**Table of elastic constant C11, elastic constant C44, maximum zone-centre phonon frequency without LO shift and Young's modulus for crystals of space group P-6m2**

We list 9 crystals of space group P-6m2 in the table below. Each row shows the elastic constant C11, elastic constant C44, maximum zone-centre phonon frequency without LO shift and Young's modulus of one crystal. These values were computed with rev-vdW-DF2 in VASP 6.6.1.

| crystal | C11 (GPa) | C44 (GPa) | max. phonon at Γ, no LO shift (cm⁻¹) | Young's modulus (GPa) |
|---|---|---|---|---|
| WMoO4 | 500.71 | 10 | 716 | 147.0 |
| WMoS4 | 233.60 | 17 | 460 | 101.6 |
| BAs | 335.96 | 6 | 823 | 96.0 |
| CrMoS4 | 215.56 | 17 | 490 | 94.8 |
| GaBN2 | 414.58 | 12 | 1033 | 83.8 |
| MoTeSe | 151.37 | 19 | 330 | 80.3 |
| TaCrS4 | 194.90 | 11 | 462 | 79.3 |
| TaWTe4 | 116.15 | 18 | 228 | 67.1 |
| NbWTe4 | 108.36 | 20 | 255 | 65.8 |

Where the Young's modulus is higher, the elastic constant C11 is usually higher too. WMoS4 and GaBN2 go against this tendency. The Young's modulus of WMoS4 is higher, at 101.6 GPa against 83.8 GPa. Yet its elastic constant C11 is lower, at 233.60 GPa against 414.58 GPa.